Crystals of space group I4_1/amd that contain nitrogen: minimum optical phonon frequency, density, lattice parameter a and maximum zone-centre phonon frequency without LO shift

This brief covers 9 crystals of space group I4_1/amd that contain nitrogen. The minimum optical phonon frequency, density, lattice parameter a and maximum zone-centre phonon frequency without LO shift in the table come from my PET-OMat-S calculations in UPET.

| crystal | min. optical phonon at Γ (cm⁻¹) | density (g/cm³) | a (Å) | max. phonon at Γ, no LO shift (cm⁻¹) |
|---|---|---|---|---|
| W2N | 100.73 | 17.24 | 4.2609 | 509.72 |
| HfNiN2 | 101.69 | 10.43 | 4.4118 | 530.24 |
| ZrHfN2 | 118.00 | 10.39 | 4.5647 | 486.62 |
| HfCdN2 | −61.93 | 10.25 | 4.5450 | 519.23 |
| HfZnN2 | −80.50 | 9.73 | 4.3588 | 562.66 |
| HfCuN2 | 80.92 | 9.69 | 4.2184 | 616.23 |
| LuAlN2 | −239.77 | 8.49 | 4.5960 | 628.70 |
| YGaN2 | −240.38 | 6.11 | 4.8594 | 605.28 |
| Al2N | 242.38 | 3.29 | 4.2508 | 692.40 |

Where the density is higher, the maximum zone-centre phonon frequency without LO shift is usually lower. I note an exception in W2N and ZrHfN2. The density is 17.24 g/cm³ for W2N and 10.39 g/cm³ for ZrHfN2, and the maximum zone-centre phonon frequency without LO shift is 509.72 cm⁻¹ and 486.62 cm⁻¹, so the maximum zone-centre phonon frequency without LO shift of W2N is higher. In the phonon table, a negative frequency marks an imaginary mode. Where one appears, the structure is not stable in this form.